# Values of density of states near the Fermi level, change in volume per atom, maximum atomic spin moment and distance to the site's neighbours in point defects in crystals that contain copper

This table covers 11 point defects in crystals that contain copper. Their density of states near the Fermi level, change in volume per atom, maximum atomic spin moment and distance to the site's neighbours were obtained from calculations with PBEsol in VASP.

```
crystal     crystal structure                                           defect  DOS within 0.4 eV of the Fermi level (states/eV per atom)  change in volume (%)  max. spin moment of an atom (μB)  mean distance to neighbours (Å)
Al4CoCu2Ir               P4mm                                         12.5% Ge                                                        0.4                  1.16                             0.301                           2.6010
CoCu2Ag                  Pmm2                                           25% Li                                                        0.8                 -2.87                             1.511                           2.5715
Co3Cu2                  P-3m1                                         5.56% Ru                                                        0.8                  0.99                             1.614                           2.4788
CoCuPt                   P3m1                                           25% Ag                                                        1.0                  3.02                             1.752                           2.6720
MgCu2                    R-3m  25% Fe, −1.5% biaxial strain in the (111) plane                                                        0.8                  0.03                             2.219                           2.4609
CoCu2                  I4/mmm                                           25% Fe                                                        0.8                 -0.09                             2.528                           2.4950
Cr2CuS4                spinel                       Al-doped, cell of 28 atoms                                                        0.3                  2.15                             2.750                           2.2621
CoNiCu2                 I-4m2                                         12.5% Fe                                                        1.1                  0.35                             2.753                           2.4940
CoNiCu                   P3m1                                           25% Mn                                                        1.1                  0.99                             3.176                           2.4952
Al3Cu5                   C2/m                       Mn-doped, cell of 24 atoms                                                        0.3                  0.70                             3.319                           2.6239
CuBiTeO                P4/nmm                       Mn-doped, cell of 32 atoms                                                        0.2                  1.06                             3.793                           2.7617
```

Of all entries, the largest maximum atomic spin moment belongs to Mn-doped CuBiTeO (3.793 μB) and the smallest maximum atomic spin moment to Al4CoCu2Ir with 12.5% Ge (0.301 μB). The table shows no clear relation between the maximum atomic spin moment and the density of states near the Fermi level. The maximum atomic spin moment hardly distinguishes Al-doped Cr2CuS4 from CoNiCu2 with 12.5% Fe, at 2.750 μB and 2.753 μB, whereas the density of states near the Fermi level differs clearly: 0.3 states/eV per atom against 1.1 states/eV per atom.